We calculated mean nearest-neighbour distance, band gap and ionisation energy for 14 films with (11-20) faces that contain antimony with PBEsol in VASP, and the results are collected in the table below.

| crystal | crystal structure | film | mean nearest-neighbour distance (Å) | band gap (eV) | ionisation energy (eV) |
|---|---|---|---|---|---|
| KHgSb(11-20) | P6_3/mmc | 4.8 Å | 2.901 | 1.0 | 3.58 |
| CaCuSb(11-20) | P6_3/mmc | 4.4 Å | 2.633 | 1.0 | 4.11 |
| NaSbTe2(11-20) | R-3m | 4.4 Å | 2.847 | 1.3 | 4.43 |
| GaInBiSb(11-20) | R3m | 4.5 Å | 2.697 | 0.9 | 4.65 |
| In5Sb3As2(11-20) | R3m | 6.7 Å | 2.727 | 0.2 | 4.73 |
| In2B2SbP3(11-20) | – | 7 Å, Sb at the surface | 2.128 | 0.5 | 4.76 |
| Ga4CdSb4S(11-20) | R3m | 8.6 Å | 2.553 | 0.8 | 4.78 |
| GaSb(11-20) | wurtzite | 8.6 Å | 2.626 | 0.9 | 4.79 |
| AlGaSbAs(11-20) | R3m | 12.6 Å | 2.506 | 0.6 | 4.82 |
| GaIn2Sb2As(11-20) | P3m1 | 4.4 Å | 2.610 | 1.1 | 4.91 |
| Zn2Si2Sb2AsP(11-20) | – | 8 Å, P at the surface | 2.361 | 0.4 | 4.97 |
| GaIn4Sb2P3(11-20) | R3m | 6.4 Å | 2.550 | 0.4 | 4.98 |
| Al4GaSb2P3(11-20) | R3m | 4.1 Å | 2.395 | 1.7 | 5.51 |
| CaSb2O6(11-20) | P-31m | 7.9 Å | 1.995 | 1.7 | 7.17 |

KHgSb(11-20) comes out on top for mean nearest-neighbour distance with 2.901 Å, while CaSb2O6(11-20) sits at the bottom with 1.995 Å. In most cases a higher ionisation energy goes along with a smaller mean nearest-neighbour distance. Compare GaIn2Sb2As(11-20) with In2B2SbP3(11-20): GaIn2Sb2As(11-20) has the higher ionisation energy, 4.91 eV against 4.76 eV, and still its mean nearest-neighbour distance is larger, 2.610 Å against 2.128 Å.